## Calculated elastic constant C12, Fermi velocity, volume per atom and density for a set of crystals that contain silver

Listed below are 9 crystals that contain silver together with their elastic constant C12, Fermi velocity, volume per atom and density. These quantities were computed with PBEsol, and the calculations were run in the unnamed code.

| crystal | C12 (GPa) | mean Fermi velocity (×10⁵ m/s) | volume per atom (Å³) | density (g/cm³) |
|---|---|---|---|---|
| InAgAu2 (P3m1) | 99.4 | 10.32 | 18.2 | 14.0 |
| InAgSn (R3m) | 52.9 | 10.58 | 22.6 | 8.3 |
| AlCuAg2 (P3m1) | 101.8 | 8.58 | 15.1 | 8.4 |
| Ag2Au (antifluorite) | 98.9 | 10.84 | 20.3 | 11.2 |
| Ni2AgGe (Heusler) | 172.3 | 5.64 | 12.7 | 9.7 |
| TiAl2Ag (I-4m2) | 95.9 | 3.80 | 16.0 | 5.5 |
| TiAlAg2 (P4mm) | 73.7 | 3.89 | 16.1 | 7.5 |
| Al2CoAg (Heusler) | 135.0 | 5.36 | 13.5 | 6.8 |
| Cu2AgPt (I4/mmm) | 120.3 | 8.68 | 13.6 | 13.2 |

The highest elastic constant C12 in the table belongs to Ni2AgGe, with 172.3 GPa. The lowest elastic constant C12 is that of InAgSn, with 52.9 GPa. The elastic constant C12 and the volume per atom vary largely in opposite directions: a higher elastic constant C12 usually coincides with a smaller volume per atom. InAgAu2 and TiAl2Ag do not follow the tendency. The elastic constant C12 is 99.4 GPa for InAgAu2 and 95.9 GPa for TiAl2Ag, so higher for InAgAu2, while the volume per atom of InAgAu2 (18.2 Å³) is larger than that of TiAl2Ag (16.0 Å³).